Here are 9 crystals of space group P4mm with their maximum atomic spin moment, volume per atom and formation energy, all calculated with PBE in VASP.

| crystal | max. spin moment of an atom (μB) | volume per atom (Å³) | formation energy (eV/atom) |
|---|---|---|---|
| Co2NiAg | 1.71 | 12.6 | 0.194 |
| FeNi | 2.65 | 11.3 | -0.034 |
| Fe5Co4Ni3Pt2 | 2.82 | 12.1 | -0.039 |
| FeNi4Cu2Pt | 2.89 | 11.9 | -0.040 |
| Fe2Co3Ni3 | 2.74 | 11.1 | -0.045 |
| Ti3CrAl11Ga | 2.17 | 15.5 | -0.323 |
| Ta3Ru3N4 | 0.52 | 11.7 | -0.492 |
| SrLa3Co4P4 | 0.73 | 21.3 | -0.931 |
| MnIrBi2O6 | 3.82 | 13.3 | -0.994 |

Between the volume per atom and the maximum atomic spin moment, this table shows no clear relation. Of the crystals in the table, 4 contain iron. Their mean maximum atomic spin moment is 2.77 μB, against 1.79 μB for the others. FeNi4Cu2Pt and Ta3Ru3N4 have nearly the same volume per atom, 11.9 Å³ and 11.7 Å³, but their maximum atomic spin moment differs clearly: 2.89 μB against 0.52 μB.